A table of transverse speed of sound, elastic constant C12 and Poisson's ratio for crystals that contain tungsten

I ran SevenNet-l3i5 calculations in SevenNet for 7 crystals that contain tungsten, and the table below gives the transverse speed of sound, elastic constant C12 and Poisson's ratio that came out of them.

| crystal | structure | transverse speed of sound (km/s) | C12 (GPa) | Poisson's ratio |
|---|---|---|---|---|
| WMo2C3 | P-6m2 | 3.90 | 295 | 0.3117 |
| VWCN | P3m1 | 3.82 | 252 | 0.2759 |
| Ta2WN3 | R32 | 3.07 | 232 | 0.2971 |
| ZrW2Si2 | I4/mmm | 2.30 | 149 | 0.3598 |
| CrW7N8 | P3m1 | 2.89 | 115 | 0.2554 |
| TaAl10W | P312 | 2.64 | 112 | 0.3594 |
| AlW4S8 | F-43m | 2.11 | 68 | 0.3398 |

WMo2C3 comes out with the highest elastic constant C12 in the table (295 GPa), and AlW4S8 with the lowest elastic constant C12 (68 GPa). The elastic constant C12 and the transverse speed of sound broadly go together here, so that a higher elastic constant C12 usually comes with a higher transverse speed of sound. An example that does not follow the pattern is ZrW2Si2, whose elastic constant C12 of 149 GPa exceeds the 115 GPa of CrW7N8, while the transverse speed of sound of ZrW2Si2 (2.30 km/s) is lower than that of CrW7N8 (2.89 km/s).